Table of mean nearest-neighbour distance and surface energy for films with (11-20) faces

For 12 films with (11-20) faces, the table reports the mean nearest-neighbour distance and surface energy as calculated with PET-OMat-S in UPET 0.3.1.

| crystal | crystal structure | film | mean nearest-neighbour distance (Å) | surface energy (J/m²) |
|---|---|---|---|---|
| NiPdGe(11-20) | P3m1 | 4.1 Å | 2.450 | 1.11 |
| ZrTaCN(11-20) | R3m | 8.0 Å | 2.138 | 2.54 |
| NbN(11-20) | WC type | 11.8 Å | 2.180 | 2.72 |
| CdSnSb2(11-20) | R3m | 7.1 Å | 2.824 | 0.32 |
| MgHf(11-20) | WC type | 7.6 Å | 2.948 | 1.20 |
| IrRuSi4(11-20) | R-3m | 8.0 Å | 2.412 | 1.27 |
| AlGa2As3(11-20) | P3m1 | 4.1 Å | 2.424 | 0.49 |
| CoPd(11-20) | WC type | 5.3 Å | 2.436 | 1.70 |
| SiSnC2(11-20) | P6_3mc | 6.7 Å | 1.901 | 1.70 |
| InNi3Bi(11-20) | P-6m2 | 6.4 Å | 2.547 | 0.80 |
| Pb5TeSeS3(11-20) | R3m | 8.6 Å | 2.823 | 0.21 |
| TiCrSb2(11-20) | P-3m1 | 8.1 Å | 2.711 | 1.03 |

In most pairs of crystals, the one with the higher surface energy has the smaller mean nearest-neighbour distance. Against the trend, the mean nearest-neighbour distance of MgHf(11-20) is larger than that of AlGa2As3(11-20), 2.948 Å against 2.424 Å, although its surface energy is higher, 1.20 J/m² against 0.49 J/m². No crystal here exceeds NbN(11-20) in surface energy (2.72 J/m²), and none falls below Pb5TeSeS3(11-20) (0.21 J/m²).